Table of band gaps for crystals of space group R-3

The band gaps in this table belong to 7 crystals of space group R-3 and result from calculations with HISS in the unnamed code. The crystal structures were relaxed with r2SCAN before these calculations. Unlike the other columns, the mean atomic mass comes from the chemical formula, not from a calculation.

| crystal | mean atomic mass (u) | band gap (eV) |
|---|---|---|
| MnNiF6 | 28.45 | 4.429 |
| TiZnO3 | 32.25 | 5.532 |
| ZnGeO3 | 37.20 | 5.573 |
| GaInF6 | 37.32 | 8.270 |
| MoBiF6 | 52.36 | 4.461 |
| AlGa8Ni6 | 62.46 | 0.000 |
| La2O3 | 65.16 | 5.608 |

The mean atomic mass and the band gap show no clear relation in this table. The band gap ranges from 0.000 eV for AlGa8Ni6 up to 8.270 eV for GaInF6.